With revTPSS in VASP 6.6.1, we calculate the minimum direct gap and effective hole mass of 14 crystals that contain zinc and list them below. All structures here are relaxed beforehand with r2SCAN.

| crystal | structure | minimum direct gap (eV) | hole mass (mₑ) |
|---|---|---|---|
| Zn4Hg2Te4SeS | C2 | 0.4 | 0.118 |
| Zn5Te4Se | R3m | 0.9 | 0.219 |
| Zn3Cd5Se4S4 | Cm | 0.9 | 0.285 |
| Zn2Cd4Se3S3 | P3m1 | 0.9 | 0.328 |
| ZnPb2Te2Se | P3m1 | 1.0 | 0.574 |
| Zn3CdSe3S | R3m | 1.3 | 0.281 |
| Zn2TeSe | I-42d | 1.4 | 0.257 |
| Zn4SiSnO8 | F-43m | 1.5 | 2.310 |
| ScZnInO4 | R3m | 1.8 | 1.983 |
| ZnSn2PbO6 | R3 | 2.0 | 1.709 |
| MgZnSn2O6 | R3 | 2.1 | 1.808 |
| Mg5Zn3Se4S4 | Cm | 2.1 | 0.549 |
| Zn2AlGa3O8 | R-3m | 3.0 | 1.843 |
| Sc3Zn2AlO8 | R-3m | 3.3 | 0.943 |

The effective hole mass ranges from 0.118 mₑ for Zn4Hg2Te4SeS to 2.310 mₑ for Zn4SiSnO8. Where the effective hole mass is larger, the minimum direct gap tends to be larger too. The tendency fails for Zn4SiSnO8 against Sc3Zn2AlO8: the effective hole mass of Zn4SiSnO8 is larger (2.310 mₑ versus 0.943 mₑ), and still its minimum direct gap is smaller (1.5 eV versus 3.3 eV). If we take the 8 crystals that contain selenium, their effective hole mass averages 0.326 mₑ. The rest average 1.766 mₑ.